Lattice parameter a and band gap of crystals of space group P4/m

The lattice parameter a and band gap given here for 7 crystals of space group P4/m came from r2SCAN+rVV10 calculations run in the unnamed code. The mean atomic mass was worked out from the formula and was not part of the computed results.

```
crystal   mean atomic mass (u)   a (Å)  band gap (eV)
ReMoS6                      59  5.9722          0.000
ReWS6                       70  5.9728          0.000
CrReS6                      54  5.8501          0.000
Li2WPbO6                    50  5.4802          0.726
Li2TiWO6                    34  5.2447          1.950
Li2WGeO6                    37  5.1422          2.276
Li2ZrWO6                    38  5.4158          2.592
```

A larger lattice parameter a tended to go with a higher mean atomic mass in this table. Li2TiWO6 and Li2WGeO6 did not fit this. The lattice parameter a of Li2TiWO6 was larger (5.2447 Å against 5.1422 Å), but its mean atomic mass, 34 u, was lower than the 37 u of Li2WGeO6. Averaged over the 3 crystals that contain rhenium, the lattice parameter a was 5.9317 Å. For the remaining crystals the mean was 5.3207 Å.